Computed effective electron masses for crystals that contain silicon

The table lists the effective electron masses of 9 crystals that contain silicon, calculated with LDA in GPAW. Before the property calculations, each structure was relaxed with r2SCAN. The listed mean atomic mass derives from composition alone, not from the calculations.

```
crystal           electron mass (mₑ)  mean atomic mass (u)
CdSiAs2 (I-42d)                 0.04                 72.58
MgCdSi2P4 (I-4)                 0.42                 39.60
SnSiO4 (F-43m)                  0.51                 35.13
SiGe3O8 (P2/m)                  0.30                 31.16
Mg2SiGeO6 (Cc)                  0.44                 24.53
Si4GeC5 (P3m1)                  0.36                 24.50
Si3GeO8 (P3m1)                  0.59                 23.74
SiO2 (I-42d)                    1.41                 20.03
Li2SiO3 (Cmc2_1)                0.57                 14.99
```

Values of effective electron mass range from 0.04 mₑ for CdSiAs2 to 1.41 mₑ for SiO2. A larger effective electron mass mostly goes with a lower mean atomic mass, though not in every case. Exceptions exist. One is SnSiO4, whose effective electron mass of 0.51 mₑ is larger than the 0.36 mₑ of Si4GeC5, while its mean atomic mass of 35.13 u is higher than the 24.50 u of Si4GeC5. The comparison of MgCdSi2P4 with SiGe3O8 also runs against the tendency. MgCdSi2P4 has a larger effective electron mass, 0.42 mₑ compared with 0.30 mₑ, while its mean atomic mass, 39.60 u, is higher than that of SiGe3O8, 31.16 u. For the 6 crystals that contain oxygen, the mean effective electron mass comes to 0.64 mₑ. The other crystals average 0.27 mₑ.